**Point defects in crystals that contain titanium: change in volume per atom and maximum atomic spin moment**

This table lists 9 point defects in crystals that contain titanium with their change in volume per atom and maximum atomic spin moment. All values were calculated with PBEsol in Quantum ESPRESSO 7.5.

```
crystal	crystal structure	defect	change in volume (%)	max. spin moment of an atom (μB)
TiSi2GeO8	Immm	N-doped, cell of 36 atoms	0.660	0.543
RbLaTiO4	I4mm	N-doped, cell of 35 atoms	0.357	0.547
TiZnPd2	P4/mmm	12.5% Mn	-0.461	3.833
TiCo2Sn	Heusler	25% Mo	0.422	1.071
TiAlRu2	Heusler	Fe-doped, cell of 32 atoms	-0.475	1.699
BaSrTi2O6	I4mm	P-doped, cell of 40 atoms	4.202	0.325
HfTiO4	P2_12_12	Ga-doped, cell of 24 atoms	0.558	0.126
SrTiO3	P4/mmm	5.56% N, +1% biaxial strain in the (001) plane	0.589	0.471
ZrHfTi2O8	Cmm2	3.12% P	3.546	0.326
```

At the top end of the change in volume per atom range stands P-doped BaSrTi2O6 with 4.202 %. The bottom end is Fe-doped TiAlRu2 with -0.475 %. Crystals with a larger maximum atomic spin moment mostly have a smaller change in volume per atom, though not every pair follows this.

Against this tendency, N-doped TiSi2GeO8 has a larger maximum atomic spin moment than Ga-doped HfTiO4 (0.543 μB against 0.126 μB) but a larger change in volume per atom (0.660 % against 0.558 %). For the crystals that contain oxygen, 6 in number, the mean change in volume per atom is 1.652 %. The rest come to -0.171 %.